## Table of electron affinity and mean nearest-neighbour distance for films with (110) faces

The table lists the electron affinity and mean nearest-neighbour distance of 16 films with (110) faces, calculated with PBEsol in VASP.

```
crystal,crystal structure,film,electron affinity (eV),mean nearest-neighbour distance (Å)
LaTaO4(110),C2/m,7.7 Å,2.0,1.98
SrTe(110),–,"9 Å, Sr at the surface",2.6,3.21
ZnCdTe2(110),I-42d,4.5 Å,3.2,2.61
Na3Cu2F5(110),I4/mmm,9.5 Å,3.4,2.08
In2BiP(110),–,"8 Å, Bi at the surface",3.5,2.59
MgTe(110),rock salt,12.5 Å,4.2,2.83
GaAs(110),zinc blende,10.1 Å,4.3,2.44
BN(110),–,"8 Å, B at the surface",4.3,1.51
Al2SbAs(110),–,"9 Å, As at the surface",4.3,2.52
InCuSe2(110),I-42d,8.2 Å,4.4,2.40
Al7Sb2As5(110),–,"14 Å, Sb at the surface",4.5,2.47
AlAgSe2(110),I-42d,6.3 Å,4.6,2.41
AgCl(110),–,"10 Å, Ag at the surface",4.7,2.66
Hg2SeS(110),–,"9 Å, S at the surface",5.0,2.53
ZnO(110),zinc blende,11.3 Å,5.0,1.93
Hg5Te3S2(110),–,"12 Å, S at the surface",5.1,2.66
```

Here the mean nearest-neighbour distance shows no consistent relation to the electron affinity. The largest electron affinity in the table belongs to Hg5Te3S2(110), at 5.1 eV, and the smallest to LaTaO4(110), at 2.0 eV.